Crystals that contain oxygen: volume per atom and minimum direct gap

Below are 10 crystals that contain oxygen. For each one the volume per atom and minimum direct gap were calculated with PBE+D3, using CP2K.

| crystal | volume per atom (Å³) | minimum direct gap (eV) |
|---|---|---|
| LuPO4 (I4_1/amd) | 11.69 | 5.864 |
| Li2O (antifluorite) | 7.97 | 5.464 |
| BAsO4 (I-4) | 11.61 | 4.822 |
| Ca2OF2 (Cmmm) | 14.79 | 3.288 |
| GeO2 (P4_12_12) | 14.92 | 3.156 |
| TeO2 (Pmc2_1) | 15.92 | 2.660 |
| SnO2 (I-42d) | 21.93 | 2.483 |
| Ca5S4O (I4/mmm) | 21.45 | 2.398 |
| Na2HgO2 (I4/mmm) | 15.96 | 1.821 |
| Li2Mg2Pb2O5 (P-3m1) | 12.20 | 0.610 |

The volume per atom ranges from 7.97 Å³ for Li2O to 21.93 Å³ for SnO2. The volume per atom and the minimum direct gap mostly move in opposite ways. A crystal with a larger volume per atom usually has a smaller minimum direct gap. Not every pair follows the trend. Take TeO2 and Li2Mg2Pb2O5, with a volume per atom of 15.92 Å³ and 12.20 Å³. The minimum direct gap values are 2.660 eV and 0.610 eV. So the minimum direct gap of TeO2 is larger, against the trend.